## Computed outward shift of the neighbours and maximum shift of a host atom for hafnium vacancies

Using UPET 0.3.1, PET-OMat-S calculations were carried out for 19 hafnium vacancies. The table holds their calculated outward shift of the neighbours and maximum shift of a host atom.

\begin{tabular}{lrrrr}
\hline
crystal & crystal structure & defect & mean outward shift of neighbours (Å) & max. shift of a host atom (Å) \\
\hline
HfGeO4 & Cmmm & Hf vacancy, cell of 23 atoms & 0.12 & 0.2 \\
Hf2SiSnO8 & I-4m2 & Hf vacancy (4-fold site), cell of 47 atoms & -0.14 & 0.4 \\
HfTa2NbC4 & C2/m & Hf vacancy, cell of 31 atoms & 0.02 & 0.1 \\
ZrHfN2 & P4/mmm & Hf vacancy, −0.8\% biaxial strain in the (001) plane, cell of 31 atoms & 0.07 & 0.1 \\
HfTiCO & R3m & Hf vacancy, cell of 27 atoms & 0.10 & 0.2 \\
HfWO5 & Pmma & Hf vacancy, cell of 27 atoms & 0.08 & 0.4 \\
Hf3CN2 & P-3m1 & Hf vacancy (next to 3 C and 3 N), cell of 23 atoms & 0.09 & 0.1 \\
ZrHf4C5 & C2/m & Hf vacancy (site 2 of 2), cell of 29 atoms & 0.13 & 0.1 \\
ZrHf & WC type & Hf vacancy, cell of 35 atoms & 0.02 & 0.1 \\
Hf2Mo2C3 & R3m & Hf vacancy (3-fold site), cell of 27 atoms & -0.08 & 0.2 \\
Hf5Ga3 & P6\_3/mcm & Hf vacancy (8-fold site), cell of 31 atoms & -0.07 & 0.2 \\
HfN & rock salt & Hf vacancy, cell of 31 atoms & 0.05 & 0.1 \\
HfP & P6\_3/mmc & Hf vacancy, cell of 31 atoms & -0.04 & 0.1 \\
ZrHfC2 & R-3m & Hf vacancy, cell of 27 atoms & 0.14 & 0.1 \\
Hf & hcp & Hf vacancy, cell of 35 atoms & 0.01 & 0.1 \\
ZrHfO4 & P-42\_1m & Hf vacancy, cell of 23 atoms & 0.25 & 0.8 \\
Hf2Ge & I4/mcm & Hf vacancy, −2\% biaxial strain in the (001) plane, cell of 23 atoms & -0.01 & 0.2 \\
ZrHf9 & P-6m2 & Hf vacancy (site 5 of 5), cell of 39 atoms & -0.02 & 0.1 \\
HfSnO4 & Cmmm & Hf vacancy, cell of 23 atoms & 0.15 & 0.2 \\
\hline
\end{tabular}

The largest outward shift of the neighbours in the table belonged to the Hf vacancy in ZrHfO4 (0.25 Å), the smallest to the Hf vacancy in Hf2SiSnO8 (−0.14 Å). The outward shift of the neighbours and the maximum shift of a host atom showed no evident connection across these crystals.